Mean nearest-neighbour distance and longitudinal speed of sound for crystals with the cubic Laves structure

This table collects calculated mean nearest-neighbour distance and longitudinal speed of sound for 7 crystals with the cubic Laves structure, obtained with PBEsol as implemented in GPAW.

| crystal | mean nearest-neighbour distance (Å) | longitudinal speed of sound (km/s) |
|---|---|---|
| SrCo2 | 2.745 | 3.9 |
| ZrCd2 | 2.943 | 4.4 |
| BaAl2 | 3.148 | 4.6 |
| SrAl2 | 3.071 | 5.5 |
| TiZn2 | 2.626 | 5.7 |
| HfAl2 | 2.774 | 5.8 |
| CaAl2 | 2.973 | 6.9 |

For mean nearest-neighbour distance, the extremes are BaAl2 with 3.148 Å and TiZn2 with 2.626 Å. No clear connection between mean nearest-neighbour distance and longitudinal speed of sound appears in these data. Down one group of the periodic table, with all else unchanged, the mean nearest-neighbour distance increases at every step: CaAl2 2.973 Å, SrAl2 3.071 Å, BaAl2 3.148 Å.